## Computed Debye temperature, density and volume per atom for a set of crystals of space group Pmm2

The following table reports calculated Debye temperature, density and volume per atom for 7 crystals of space group Pmm2. The calculations were made with PET-OMAD-S, and UPET 0.3.1 was used throughout.

| crystal | elastic Debye temperature (K) | density (g/cm³) | volume per atom (Å³) |
|---|---|---|---|
| AgPtMo2 | 366 | 13.49 | 15.230 |
| Nb2AsP | 440 | 7.39 | 16.395 |
| TaNb3Sb4 | 313 | 9.47 | 20.745 |
| Al4As3P | 390 | 3.39 | 22.241 |
| Al4Sb2AsP | 332 | 3.78 | 25.140 |
| GaInSbAs | 229 | 5.58 | 28.360 |
| GaIn3Sb3P | 214 | 5.50 | 30.578 |

The values of Debye temperature lie between 214 K, found for GaIn3Sb3P, and 440 K, found for Nb2AsP. The volume per atom generally decreases as the Debye temperature increases. Where the Debye temperature is higher, the volume per atom is for the most part smaller. The tendency does not hold for Nb2AsP and AgPtMo2. With a Debye temperature of 440 K, Nb2AsP lies above AgPtMo2 at 366 K, yet the volume per atom of Nb2AsP is larger, with 16.395 Å³ against 15.230 Å³. Of the crystals listed, 4 contain antimony. Their mean Debye temperature is 272 K, compared with 399 K for the others.